Computed change in volume per atom, density of states near the Fermi level and maximum atomic spin moment of selected point defects in crystals that contain platinum

Calculations with PBE in VASP 6.6.1 provide the change in volume per atom, density of states near the Fermi level and maximum atomic spin moment of the 7 point defects in crystals that contain platinum compiled below.

```json
[
  {"crystal": "Co3Cu3Pt2", "crystal structure": "P-4m2", "defect": "12.5% Ir", "change in volume (%)": -0.2, "DOS within 0.4 eV of the Fermi level (states/eV per atom)": 1.045, "max. spin moment of an atom (μB)": 1.9},
  {"crystal": "Fe2NiPt", "crystal structure": "Cmmm", "defect": "25% Co", "change in volume (%)": 0.0, "DOS within 0.4 eV of the Fermi level (states/eV per atom)": 0.842, "max. spin moment of an atom (μB)": 2.7},
  {"crystal": "Fe2CoPt", "crystal structure": "Pmm2", "defect": "Ag-doped, cell of 24 atoms", "change in volume (%)": 0.5, "DOS within 0.4 eV of the Fermi level (states/eV per atom)": 0.726, "max. spin moment of an atom (μB)": 2.8},
  {"crystal": "Fe5Ni4Pt", "crystal structure": "P2/m", "defect": "12.5% Cu", "change in volume (%)": 0.5, "DOS within 0.4 eV of the Fermi level (states/eV per atom)": 0.783, "max. spin moment of an atom (μB)": 2.7},
  {"crystal": "FePt", "crystal structure": "P4/mmm", "defect": "12.5% Au, +1.6% biaxial strain in the (001) plane", "change in volume (%)": 0.7, "DOS within 0.4 eV of the Fermi level (states/eV per atom)": 0.779, "max. spin moment of an atom (μB)": 3.0},
  {"crystal": "CoPtO2", "crystal structure": "R-3m", "defect": "14.3% Cu", "change in volume (%)": 1.0, "DOS within 0.4 eV of the Fermi level (states/eV per atom)": 0.370, "max. spin moment of an atom (μB)": 0.6},
  {"crystal": "TiAlCoPt", "crystal structure": "Pmmm", "defect": "25% Sc", "change in volume (%)": 1.9, "DOS within 0.4 eV of the Fermi level (states/eV per atom)": 0.655, "max. spin moment of an atom (μB)": 0.9}
]
```

The change in volume per atom ranges from -0.2 % for Co3Cu3Pt2 with 12.5% Ir to 1.9 % for TiAlCoPt with 25% Sc. In most cases, the density of states near the Fermi level is lower where the change in volume per atom is larger. FePt with 12.5% Au and Ag-doped Fe2CoPt run counter to this trend. The change in volume per atom is 0.7 % for FePt with 12.5% Au and 0.5 % for Ag-doped Fe2CoPt, whereas the density of states near the Fermi level is 0.779 states/eV per atom and 0.726 states/eV per atom, so that the density of states near the Fermi level of FePt with 12.5% Au is higher despite its larger change in volume per atom.